# Calculated work function, density of states near the Fermi level, mean nearest-neighbour distance and maximum atomic spin moment for films with (0001) faces

Listed are 6 films with (0001) faces with their work function, density of states near the Fermi level, mean nearest-neighbour distance and maximum atomic spin moment, all calculated with PBE as implemented in VASP.

| crystal | crystal structure | film | work function (eV) | DOS within 0.2 eV of the Fermi level (states/eV per atom) | mean nearest-neighbour distance (Å) | max. spin moment of an atom (μB) |
|---|---|---|---|---|---|---|
| Co2Cu(0001) | – | 12 Å, Cu at the surface | 4.87 | 0.8 | 2.45 | 1.65 |
| Co2Rh(0001) | – | 12 Å, Rh at the surface | 5.21 | 1.1 | 2.47 | 1.79 |
| Ni(0001) | hcp | 16.3 Å | 5.08 | 2.1 | 2.48 | 0.67 |
| FeCo2(0001) | CdI2 type | 18.5 Å | 4.94 | 1.2 | 2.49 | 2.51 |
| FeTc(0001) | – | 9 Å, Fe at the surface | 4.48 | 1.9 | 2.64 | 2.79 |
| TbY2(0001) | – | 9 Å, Y at the surface | 3.46 | 3.1 | 3.52 | 5.86 |

The work function tends to run against the maximum atomic spin moment: a larger maximum atomic spin moment usually comes with a smaller work function. The tendency does not hold for Co2Rh(0001) and Co2Cu(0001). With a larger maximum atomic spin moment (1.79 μB against 1.65 μB), Co2Rh(0001) still has a larger work function (5.21 eV against 4.87 eV).